Listed in this table are 12 crystals that contain silicon, together with their elastic constant C12 and volume per atom. All values were calculated with PBEsol using VASP 6.6.1.

| crystal | structure | C12 (GPa) | volume per atom (Å³) |
|---|---|---|---|
| Mn2MoSi | Heusler | 200.4 | 11.717 |
| SiPbC2 | P3m1 | 81.5 | 14.008 |
| NiCuSi | half-Heusler | 147.4 | 12.912 |
| SiPbS4 | I-4 | 0.8 | 25.421 |
| CdCu2SiTe4 | I-42m | 46.8 | 27.353 |
| Si2Ge | I-4m2 | 28.9 | 20.992 |
| ZrTiSi | P4/nmm | 136.7 | 17.154 |
| Co3PdSi3Ge | R3 | 144.7 | 11.712 |
| SrSi2 | CdI2 type | 49.1 | 22.776 |
| TiTaSi | P-62m | 121.1 | 15.387 |
| SrAlSiH | P3m1 | 42.3 | 18.423 |
| PdMoSi2 | P4/mmm | 199.6 | 13.744 |

The highest elastic constant C12 in the table belongs to Mn2MoSi (200.4 GPa). The lowest is that of SiPbS4 (0.8 GPa). Taken as a whole, the table shows a lower elastic constant C12 for crystals whose volume per atom is larger.

An exception is found in CdCu2SiTe4 and Si2Ge. The volume per atom of CdCu2SiTe4 is larger (27.353 Å³ against 20.992 Å³), but its elastic constant C12, at 46.8 GPa, is higher than that of Si2Ge, at 28.9 GPa. Although the volume per atom of SiPbC2 (14.008 Å³) is close to that of PdMoSi2 (13.744 Å³), their elastic constants C12 differ markedly: 81.5 GPa against 199.6 GPa.